### Computed volume per atom and density of crystals of space group R3m that contain antimony

I ran SCAN calculations in VASP for 14 crystals of space group R3m that contain antimony, and the table collects the resulting volume per atom and density. Keep in mind that the average atomic mass is simply worked out from the formula and involves no calculation of the crystal.

```json
[
  {"crystal": "SiPbSb2", "mean atomic mass (u)": 120, "volume per atom (Å³)": 32.97, "density (g/cm³)": 6.03},
  {"crystal": "BiSb", "mean atomic mass (u)": 165, "volume per atom (Å³)": 32.46, "density (g/cm³)": 8.46},
  {"crystal": "AlIn6Sb3As4", "mean atomic mass (u)": 99, "volume per atom (Å³)": 30.21, "density (g/cm³)": 5.42},
  {"crystal": "BiSb6As", "mean atomic mass (u)": 127, "volume per atom (Å³)": 30.13, "density (g/cm³)": 6.99},
  {"crystal": "AlInSbAs", "mean atomic mass (u)": 85, "volume per atom (Å³)": 28.68, "density (g/cm³)": 4.90},
  {"crystal": "AlSbP2", "mean atomic mass (u)": 53, "volume per atom (Å³)": 26.29, "density (g/cm³)": 3.33},
  {"crystal": "Ga2SbAs", "mean atomic mass (u)": 84, "volume per atom (Å³)": 25.73, "density (g/cm³)": 5.42},
  {"crystal": "SbAs", "mean atomic mass (u)": 98, "volume per atom (Å³)": 25.54, "density (g/cm³)": 6.39},
  {"crystal": "ZnAlSbS", "mean atomic mass (u)": 62, "volume per atom (Å³)": 24.47, "density (g/cm³)": 4.18},
  {"crystal": "AlBSb2", "mean atomic mass (u)": 70, "volume per atom (Å³)": 23.70, "density (g/cm³)": 4.93},
  {"crystal": "GaInSbN", "mean atomic mass (u)": 80, "volume per atom (Å³)": 21.56, "density (g/cm³)": 6.17},
  {"crystal": "AlInSbN", "mean atomic mass (u)": 69, "volume per atom (Å³)": 21.50, "density (g/cm³)": 5.36},
  {"crystal": "B5SbAs4", "mean atomic mass (u)": 48, "volume per atom (Å³)": 14.54, "density (g/cm³)": 5.43},
  {"crystal": "B5Sb2P3", "mean atomic mass (u)": 39, "volume per atom (Å³)": 14.12, "density (g/cm³)": 4.59}
]
```

SiPbSb2 has the largest volume per atom, at 32.97 Å³, while B5Sb2P3 has the smallest, at 14.12 Å³. In most cases, a crystal whose volume per atom is larger also has a mean atomic mass that is higher. An example that does not fit is AlSbP2 against GaInSbN: 26.29 Å³ against 21.56 Å³ in volume per atom, but 53 u against 80 u in mean atomic mass, so the mean atomic mass of AlSbP2 is lower.